Let us work through a set of 13 films with (001) faces. Their work function, surface energy, mean nearest-neighbour distance and density of states near the Fermi level were calculated with VASP 6.6.1 at the LDA level and are listed below.

| crystal | crystal structure | film | work function (eV) | surface energy (J/m²) | mean nearest-neighbour distance (Å) | DOS within 0.2 eV of the Fermi level (states/eV per atom) |
|---|---|---|---|---|---|---|
| HfN(001) | rock salt | 9.0 Å | 2.57 | 2.0 | 2.1708 | 0.43 |
| TiN(001) | rock salt | 10.4 Å | 3.22 | 1.7 | 2.0442 | 0.41 |
| MoO2(001) | P4_2/mnm | 4.0 Å | 3.73 | 1.9 | 1.9108 | 0.28 |
| NbC(001) | rock salt | 13.3 Å | 4.03 | 1.8 | 2.1599 | 0.33 |
| TiSi(001) | Pnma | 9.9 Å | 4.32 | 2.8 | 2.4336 | 0.84 |
| Al(001) | fcc | 14.1 Å | 4.35 | 1.2 | 2.8131 | 0.45 |
| Ti2Ag(001) | I4/mmm | 6.0 Å | 4.35 | 3.0 | 2.8029 | 2.09 |
| WSi2(001) | I4/mmm | 3.9 Å | 4.64 | 2.7 | 2.5026 | 1.14 |
| Ni2SiGe(001) | P2_1 | 4.6 Å | 4.85 | 0.9 | 2.3080 | 0.42 |
| Co2NiSi6(001) | Immm | 16.8 Å | 5.15 | 2.0 | 2.2801 | 0.35 |
| Ru(001) | fcc | 9.4 Å | 5.23 | 3.7 | 2.5942 | 1.46 |
| VO2(001) | rutile | 5.4 Å | 5.34 | 1.5 | 1.7787 | 0.66 |
| Ni3CuPt2(001) | P2/m | 12.5 Å | 5.79 | 2.0 | 2.4939 | 1.77 |

Comparing the columns, crystals with a larger mean nearest-neighbour distance mostly have a higher density of states near the Fermi level as well. An exception appears with Co2NiSi6(001) and VO2(001). Although Co2NiSi6(001) has the larger mean nearest-neighbour distance (2.2801 Å against 1.7787 Å), its density of states near the Fermi level of 0.35 states/eV per atom is lower than the 0.66 states/eV per atom of VO2(001). Look at Al(001) next to Ti2Ag(001): a mean nearest-neighbour distance of 2.8131 Å against 2.8029 Å is hardly a difference, but a density of states near the Fermi level of 0.45 states/eV per atom against 2.09 states/eV per atom clearly is.